The following table reports the mean nearest-neighbour distance and minimum direct gap of 7 films that contain zirconium. All values were computed at the LDA level with CP2K.

<table>
<tr><th>crystal</th><th>crystal structure</th><th>film</th><th>mean nearest-neighbour distance (Å)</th><th>minimum direct gap (eV)</th></tr>
<tr><td>Zr3Si3Se4O8(001)</td><td>–</td><td>8 Å, Se at the surface</td><td>1.8648</td><td>0.7</td></tr>
<tr><td>ZrSiO4(001)</td><td>–</td><td>8 Å, O at the surface</td><td>1.7272</td><td>4.1</td></tr>
<tr><td>Zr3Si3S4O8(001)</td><td>–</td><td>8 Å, S at the surface</td><td>1.8315</td><td>1.6</td></tr>
<tr><td>ZrO2(100)</td><td>P4_2/nmc</td><td>3.6 Å</td><td>1.9715</td><td>3.6</td></tr>
<tr><td>ZrNiSn(110)</td><td>half-Heusler</td><td>4.3 Å</td><td>2.4279</td><td>0.4</td></tr>
<tr><td>ZrTiO4(001)</td><td>P2/c</td><td>5.2 Å</td><td>1.8953</td><td>2.9</td></tr>
<tr><td>Cs2ZrF6(10-10)</td><td>P-3m1</td><td>5.4 Å</td><td>2.2058</td><td>6.6</td></tr>
</table>

The mean nearest-neighbour distance and the minimum direct gap appear to be unrelated in this table.